### Films with (110) faces: electron affinity, band gap and ionisation energy

Here are the calculated electron affinity, band gap and ionisation energy of 14 films with (110) faces. Method: PBE, run in VASP 6.6.1. Geometries were taken from an earlier relaxation with LDA.

| crystal | crystal structure | film | electron affinity (eV) | band gap (eV) | ionisation energy (eV) |
|---|---|---|---|---|---|
| PbTe(110) | rock salt | 13.5 Å | 3.9 | 0.7 | 4.6 |
| SnPb2TeSe2(110) | I4/mmm | 9.2 Å | 3.7 | 0.3 | 3.9 |
| K2Se3(110) | Cmc2_1 | 17.9 Å | 3.4 | 0.9 | 4.2 |
| InCuTe2(110) | I-42d | 6.5 Å | 4.5 | 0.2 | 4.7 |
| Ta2O5(110) | Cmmm | 11.0 Å | 4.0 | 2.5 | 6.5 |
| Mg3Cd2O5(110) | – | 8 Å, Cd at the surface | 4.3 | 1.0 | 5.2 |
| MgV2O6(110) | C2/m | 12.7 Å | 4.7 | 2.5 | 7.3 |
| NbBO4(110) | I4_1/amd | 4.4 Å | 5.2 | 2.6 | 7.8 |
| MgO(110) | – | 8 Å, Mg at the surface | 2.5 | 2.9 | 5.4 |
| Ga2S3(110) | Imm2 | 13.7 Å | 4.1 | 2.4 | 6.4 |
| AlN(110) | zinc blende | 18.5 Å | 2.7 | 2.9 | 5.6 |
| Na2S(110) | antifluorite | 6.8 Å | 2.4 | 2.1 | 4.5 |
| AgGaS2(110) | I-42d | 5.9 Å | 4.2 | 1.7 | 6.0 |
| Ge(110) | I4/mmm | 12.2 Å, H-capped | 3.8 | 0.6 | 4.4 |

The ionisation energy and the band gap mostly go together: a higher ionisation energy usually means a larger band gap. Compare InCuTe2(110) and K2Se3(110). InCuTe2(110) has a higher ionisation energy (4.7 eV, against 4.2 eV for K2Se3(110)), but a smaller band gap (0.2 eV, against 0.9 eV). Crystals that contain tellurium (3 of them) average 0.4 eV in band gap, the rest 2.0 eV.